## Calculated effective hole mass, maximum zone-centre phonon frequency without LO shift and shear modulus of crystals that contain aluminium

Below are effective hole mass, maximum zone-centre phonon frequency without LO shift and shear modulus of 6 crystals that contain aluminium. All values were calculated with optB88-vdW in CP2K.

```
crystal    structure  hole mass (mₑ)  max. phonon at Γ, no LO shift (cm⁻¹)  shear modulus (GPa)
Al3BAs2P2       P3m1             0.3                                656.81                   50
LiAlS2          R-3m             0.7                                474.01                   49
Al3As2P        I-4m2             0.3                                422.72                   44
Al4As3P        P-43m             0.3                                390.42                   44
AlGa2As2P      I-4m2             0.1                                379.86                   43
Al2SbAs          R3m             0.2                                345.88                   35
```

Where the shear modulus is higher, the maximum zone-centre phonon frequency without LO shift is usually higher too.